Here are the calculated formation energy, transverse speed of sound and shear modulus of 14 crystals that contain silicon. Method: PET-OMAD-S, run in UPET.

```
crystal,structure,formation energy (eV/atom),transverse speed of sound (km/s),shear modulus (GPa)
Mo2Si3Ge,Aem2,-0.495,4.61,150
WMo2Si6,C222,-0.516,4.21,134
ZrMoSi,Fmmm,-0.582,3.56,94
HfWSiC,Pmmm,0.290,2.69,86
ZrTi3Si2Ge2,Pm,-0.804,3.79,82
Ti3VSi2Ge2,Pm,-0.655,3.82,82
Mg2SiSnN4,I-4,-0.841,4.07,71
Si7C3,R3m,0.173,4.73,64
Ti4PdPt3Si3Sn,R3m,-0.863,2.72,64
Ti4PdPt3Si2Sn2,Cmm2,-0.834,2.61,62
BaAlSi,P-6m2,-0.391,2.99,36
Si2Ge3Sn3,Pmm2,0.093,2.31,27
Si3Ge4Sn2C,Imm2,0.256,2.33,27
La2InSi,Amm2,-0.600,1.90,22
```

Across the table, the transverse speed of sound ranges from 1.90 km/s for La2InSi to 4.73 km/s for Si7C3. Where the shear modulus is higher, the transverse speed of sound is usually higher too. Not all crystals follow this. ZrMoSi has a higher shear modulus than Si7C3, 94 GPa against 64 GPa. Its transverse speed of sound, 3.56 km/s, is still lower than the 4.73 km/s of Si7C3.